Here are 6 niobium interstitials in crystals that contain carbon with their defect formation energy and maximum shift of a host atom. The values come from PET-OMat-S calculations run in UPET.

```
crystal,crystal structure,defect,defect formation energy (eV),max. shift of a host atom (Å)
Ti3NbAl2C2,P3m1,"Nb interstitial, cell of 33 atoms",3.3,3.4
Nb2C,Pnma,"Nb interstitial, cell of 25 atoms",7.1,2.5
Nb2AlC,P6_3/mmc,"Nb interstitial, cell of 33 atoms",2.5,1.8
NbSiC2,P6_3mc,"Nb interstitial, cell of 33 atoms",2.2,1.6
NbSi3C4,P3m1,"Nb interstitial, cell of 33 atoms",4.6,1.4
TaNb3C4,P-6m2,"Nb interstitial, cell of 33 atoms",3.5,0.2
```

Maximum shift of a host atom and defect formation energy show no clear connection in this set of crystals. Of all the crystals here, the Nb interstitial in NbSiC2 has the lowest defect formation energy, 2.2 eV, and the Nb interstitial in Nb2C the highest, 7.1 eV.

For the defect energies, atoms are exchanged with the pure elements, and the defects carry no charge.